**Calculated elastic constant C13, minimum optical phonon frequency and density of crystals of space group P-6m2**

The table below collects the elastic constant C13, minimum optical phonon frequency and density of 13 crystals of space group P-6m2, all of them calculated with SevenNet-l3i5 in SevenNet.

```
crystal,C13 (GPa),min. optical phonon at Γ (cm⁻¹),density (g/cm³)
Zn2AgAuPd2,78.1,-30.6,11.29
Nb2WCN2,163.8,61.9,10.18
Ni5Pd,150.8,60.0,9.43
TiCo6SiGe5,115.6,39.4,7.93
TaNbPC,103.9,-100.2,7.80
Mo2AlC,149.1,122.2,7.15
Ti6BiSb,101.9,73.7,7.03
Ni4Si3Ge3,126.0,68.6,6.41
KAgMo2C2,48.1,52.1,6.20
Al3Co2Cu3,61.6,32.0,6.18
Ti6GaAs,113.3,102.3,5.58
Sr2NiCuP2,44.1,79.7,4.85
Na2LiBiO4,25.2,69.4,4.83
```

The highest elastic constant C13 in the table belongs to Nb2WCN2 and the lowest to Na2LiBiO4, the two values being 163.8 GPa and 25.2 GPa. The density and the elastic constant C13 tend to go together: where the density is higher, the elastic constant C13 is mostly higher as well. Compare Zn2AgAuPd2 and Mo2AlC. Although the density of Zn2AgAuPd2 is higher (11.29 g/cm³ against 7.15 g/cm³), its elastic constant C13 (78.1 GPa) is lower than the 149.1 GPa of Mo2AlC. Following common practice, the table reports imaginary phonon frequencies as negative values, and each of these indicates that the structure, as given, is not stable.